The distance to the site's neighbours and change in volume per atom tabulated here were calculated for 10 point defects in crystals that contain silicon. The calculations used PBE and were run in ABINIT.

| crystal | crystal structure | defect | mean distance to neighbours (Å) | change in volume (%) |
|---|---|---|---|---|
| Si2SnC3 | P3m1 | Ga-doped, cell of 24 atoms | 2.018 | -2.766 |
| YbScSi2 | Amm2 | 25% Ga, +0.75% biaxial strain in the (100) plane | 2.504 | 2.068 |
| Si | Ia-3 | H-doped, cell of 32 atoms | 2.395 | -1.229 |
| Si11Ge | P-4m2 | 9.09% B | 2.130 | -7.129 |
| SiSn | Pmm2 | 25% As | 2.582 | -4.210 |
| MoSiGe | Cmcm | 25% W | 2.681 | 0.136 |
| SiO2 | C2 | 25% Ga | 1.843 | 9.290 |
| Si5Ge7 | P3m1 | 14.3% As | 2.467 | 1.134 |
| CoNi2Si6 | P-3m1 | 16.7% In | 2.597 | 9.571 |
| Si3Ge5 | P3m1 | 20% P | 2.353 | -2.911 |

At 2.681 Å, the distance to the site's neighbours of MoSiGe with 25% W exceeds that of every other entry, and at 1.843 Å, the distance to the site's neighbours of SiO2 with 25% Ga is below all the rest. Within this set, knowing the distance to the site's neighbours of a crystal says little about its change in volume per atom. Comparing SiSn with 25% As with CoNi2Si6 with 16.7% In shows that similar distances to the site's neighbours (2.582 Å, 2.597 Å) can coexist with quite different changes in volume per atom (-4.210 %, 9.571 %).